Each row is one of 8 crystals that contain tungsten. The columns give Fermi velocity, mean nearest-neighbour distance and density of states near the Fermi level. Every value was calculated with PW91, using VASP.

| crystal | structure | mean Fermi velocity (×10⁵ m/s) | mean nearest-neighbour distance (Å) | DOS within 0.2 eV of the Fermi level (states/eV per atom) |
|---|---|---|---|---|
| TiW | Cmmm | 4.01 | 2.74 | 1.41 |
| RuW | P4/mmm | 5.86 | 2.76 | 1.02 |
| WP | wurtzite | 4.60 | 2.40 | 0.65 |
| W2Mo | Fmmm | 7.20 | 2.75 | 0.53 |
| AlW | Cmmm | 7.12 | 2.70 | 0.48 |
| ZrWN2 | R-3m | 6.03 | 2.22 | 0.47 |
| WP | NiAs type | 6.55 | 2.47 | 0.39 |
| HfWC2 | R-3m | 6.01 | 2.23 | 0.28 |

The mean nearest-neighbour distance spans from 2.22 Å for ZrWN2 to 2.76 Å for RuW. Sorting by density of states near the Fermi level roughly sorts by mean nearest-neighbour distance too. The crystals with a higher density of states near the Fermi level mostly show a larger mean nearest-neighbour distance. WP (wurtzite) goes against this trend. Its density of states near the Fermi level is higher than that of AlW, 0.65 states/eV per atom against 0.48 states/eV per atom. Yet its mean nearest-neighbour distance is smaller, 2.40 Å against 2.70 Å.